## Crystals of space group Pnma and their calculated density of states near the Fermi level and lattice parameter c

Calculations with PBE in CP2K give the density of states near the Fermi level and lattice parameter c for the 11 crystals of space group Pnma in the table below.

```
crystal  DOS within 0.2 eV of the Fermi level (states/eV per atom)   c (Å)
CoGe                                                         0.814  6.1353
YNi                                                          0.756  5.4919
TiAl                                                         0.636  5.4731
TiSe                                                         0.584  6.2823
TiB                                                          0.506  4.5712
IrSi                                                         0.416  6.2896
ZrTe                                                         0.402  7.0270
PdSi                                                         0.287  6.1616
PtGe                                                         0.260  6.1857
PtSi                                                         0.238  5.9806
HfSi                                                         0.224  5.2414
```

Of all the crystals in the table, CoGe has the highest density of states near the Fermi level, 0.814 states/eV per atom, and HfSi the lowest, 0.224 states/eV per atom. In this table, the density of states near the Fermi level and the lattice parameter c show no clear relation to each other. Of the crystals in the table, 4 contain silicon. Their mean density of states near the Fermi level is 0.291 states/eV per atom, while that of the others is 0.565 states/eV per atom.